The table summarizes LDA results from GPAW 26.7.0 for the band gaps of 6 crystals with the spinel structure that contain sulfur. The crystal structures had been relaxed beforehand with r2SCAN. The mean atomic mass is included for reference. It follows from the formula and is not an outcome of the calculations.

```
crystal	mean atomic mass (u)	band gap (eV)
Co2NiS4	43.5	0.00
Co2CuS4	44.2	0.00
In2CdS4	67.2	0.88
Y2CdS4	59.8	0.90
ZnIn2S4	60.5	0.99
MgSc2S4	34.6	1.37
```

The band gap does not follow the mean atomic mass in any clear way across this set.